Computed maximum gap near the Fermi level and defect formation energy of selected potassium vacancies

The table below lists the maximum gap near the Fermi level and defect formation energy of 18 potassium vacancies. All values were calculated with PBEsol in GPAW.

```
crystal,crystal structure,defect,max. gap near the Fermi level (eV),defect formation energy (eV)
RbKSn2O3,R-3m,"K vacancy, cell of 27 atoms",1.271,2.55
K4NaCl5,I4/m,"K vacancy, cell of 29 atoms",5.118,5.27
K2Se,I4/mmm,"K vacancy, +1.5% biaxial strain in the (001) plane, cell of 23 atoms",2.099,2.82
KAlF4,P4/mbm,"K vacancy, cell of 23 atoms",7.324,6.52
CsK3IBr3,Pm-3m,"K vacancy, cell of 31 atoms",4.187,4.48
KNaTiO3,C2/c,"K vacancy, cell of 35 atoms",3.670,4.05
K2TaNbO6,Fm-3m,"K vacancy, cell of 39 atoms",1.937,4.41
KI,rock salt,"K vacancy, cell of 31 atoms",3.951,4.29
K3Ca2SbO6,Fddd,"K vacancy (site 2 of 2), cell of 23 atoms",2.898,3.15
K2PtF6,P-3m1,"K vacancy, cell of 26 atoms",2.643,5.33
K3ZnH5,I4/mcm,"K vacancy (10-fold site), cell of 35 atoms",3.665,3.36
KNaMg2As2,P4mm,"K vacancy, cell of 23 atoms",1.031,2.06
K2Ag2TeSe,P4mm,"K vacancy (next to 4 Ag, 4 Se and 1 Te), cell of 23 atoms",0.629,2.00
KSnP,P6_3mc,"K vacancy, cell of 23 atoms",0.897,1.74
K4ZnAs2,R-3m,"K vacancy (10-fold site), cell of 27 atoms",0.780,1.78
K4ZnP2,R-3m,"K vacancy (10-fold site), +1% biaxial strain in the (0001) plane, cell of 27 atoms",0.951,1.77
CsKNiF6,F-43m,"K vacancy, cell of 35 atoms",1.629,6.41
K2GeF6,P-3m1,"K vacancy, cell of 26 atoms",6.092,7.05
```

Crystals with a higher defect formation energy mostly have a larger maximum gap near the Fermi level as well, though this is a tendency and not a strict rule. Compare the K vacancy in CsKNiF6 with the K vacancy in KNaTiO3. Although the K vacancy in CsKNiF6 has the higher defect formation energy (6.41 eV versus 4.05 eV), its maximum gap near the Fermi level of 1.629 eV is smaller than the 3.670 eV of the K vacancy in KNaTiO3. The K vacancy in K2PtF6 is a further exception. Its defect formation energy is higher than that of the K vacancy in KI (5.33 eV against 4.29 eV), yet its maximum gap near the Fermi level is smaller than that of the K vacancy in KI (2.643 eV against 3.951 eV). With defect formation energies of 6.52 eV and 6.41 eV, the K vacancy in KAlF4 and the K vacancy in CsKNiF6 are hardly different in this respect. Their maximum gaps near the Fermi level, 7.324 eV and 1.629 eV, are clearly apart.